# Minimum direct gaps of crystals of space group P-3m1, calculated values

The following table gives minimum direct gaps for 7 crystals of space group P-3m1. The values were obtained from LDA calculations performed with PySCF 2.15.1. The crystal structures had been relaxed beforehand with PBE+D3(BJ). Unlike the other columns, the mean atomic mass is determined by the formula alone.

| crystal | mean atomic mass (u) | minimum direct gap (eV) |
|---|---|---|
| SnSeS | 76.6 | 0.773 |
| WMoSe4 | 99.3 | 1.256 |
| MoTeSe | 100.8 | 1.302 |
| WTeSe | 130.1 | 1.377 |
| ZnCd2I6 | 116.8 | 1.797 |
| ZnCd2Br6 | 85.5 | 2.474 |
| ZnCd2Cl6 | 55.9 | 3.255 |

Of all entries, the minimum direct gap is largest for ZnCd2Cl6, at 3.255 eV, and smallest for SnSeS, at 0.773 eV. For these crystals, minimum direct gap and mean atomic mass vary largely independently of one another.